# Calculated surface energy and mean nearest-neighbour distance of films that contain zirconium

Below are the surface energy and mean nearest-neighbour distance for 8 films that contain zirconium. I obtained every value from SevenNet-l3i5 calculations run in SevenNet.

```
crystal          crystal structure   film  surface energy (J/m²)  mean nearest-neighbour distance (Å)
ZrHf2CN2(10-10)              P-3m1  8.4 Å                    2.6                               2.1609
Zr2Hf3C5(010)                 Immm  9.3 Å                    1.8                               2.2606
ZrNi2Si2(100)               I4/mmm  9.3 Å                    1.7                               2.3702
ZrNiSi2(100)                Pmn2_1  9.7 Å                    1.3                               2.4373
ZrGa3(100)                  I4/mmm  3.9 Å                    1.3                               2.8140
Zr4CuHg(101)                P4/mmm  6.2 Å                    1.1                               2.8211
ZrHfO4(010)                   Pmmn  7.2 Å                    0.9                               2.0334
ZrGeO4(001)                 I4_1/a  5.3 Å                    0.9                               1.8504
```

I find the largest mean nearest-neighbour distance for Zr4CuHg(101), at 2.8211 Å, and the smallest mean nearest-neighbour distance for ZrGeO4(001), at 1.8504 Å. Knowing the mean nearest-neighbour distance of a crystal here tells me little about its surface energy.